# Calculated volume per atom, formation energy and band gap for crystals that contain oxygen

Below are the volume per atom, formation energy and band gap of 13 crystals that contain oxygen. All values come from OFR2 calculations run in VASP.

```json
[
  {"crystal": "Ba3GaO (Pm-3m)", "volume per atom (Å³)": 30.8, "formation energy (eV/atom)": -1.227, "band gap (eV)": 0.00},
  {"crystal": "Rb2O (rutile)", "volume per atom (Å³)": 29.7, "formation energy (eV/atom)": -0.924, "band gap (eV)": 0.19},
  {"crystal": "Ba2ScAl3O8 (P3)", "volume per atom (Å³)": 15.5, "formation energy (eV/atom)": -3.119, "band gap (eV)": 3.72},
  {"crystal": "Ba2Al3FeO8 (P3)", "volume per atom (Å³)": 15.0, "formation energy (eV/atom)": -2.767, "band gap (eV)": 1.96},
  {"crystal": "Ba2TaAsO6 (Fm-3m)", "volume per atom (Å³)": 14.1, "formation energy (eV/atom)": -2.577, "band gap (eV)": 2.25},
  {"crystal": "Ba2HfTiO6 (Fm-3m)", "volume per atom (Å³)": 13.4, "formation energy (eV/atom)": -3.413, "band gap (eV)": 2.57},
  {"crystal": "Ba2TaAlO6 (Fm-3m)", "volume per atom (Å³)": 12.5, "formation energy (eV/atom)": -3.153, "band gap (eV)": 3.69},
  {"crystal": "NaNbO3 (P4mm)", "volume per atom (Å³)": 12.4, "formation energy (eV/atom)": -2.590, "band gap (eV)": 1.78},
  {"crystal": "YVO4 (I4_1/a)", "volume per atom (Å³)": 11.6, "formation energy (eV/atom)": -3.139, "band gap (eV)": 2.83},
  {"crystal": "HfGeO4 (I4_1/amd)", "volume per atom (Å³)": 11.5, "formation energy (eV/atom)": -2.690, "band gap (eV)": 4.31},
  {"crystal": "Nb2GaInO8 (P2)", "volume per atom (Å³)": 11.3, "formation energy (eV/atom)": -2.399, "band gap (eV)": 3.23},
  {"crystal": "Hf2SiGeO8 (I-4m2)", "volume per atom (Å³)": 11.1, "formation energy (eV/atom)": -2.974, "band gap (eV)": 4.95},
  {"crystal": "LiTaO3 (R3c)", "volume per atom (Å³)": 10.5, "formation energy (eV/atom)": -2.779, "band gap (eV)": 3.82}
]
```

Hf2SiGeO8 shows the largest band gap in the table (4.95 eV). The smallest band gap belongs to Ba3GaO (0.00 eV). The volume per atom mostly decreases as the band gap increases, with some exceptions. One exception is Ba2ScAl3O8 compared with NaNbO3. Its band gap of 3.72 eV exceeds the 1.78 eV of NaNbO3, while its volume per atom of 15.5 Å³ is larger than the 12.4 Å³ of NaNbO3. Averaged over the 3 crystals that contain hafnium, the band gap is 3.94 eV. For the rest of the table the mean is 2.35 eV.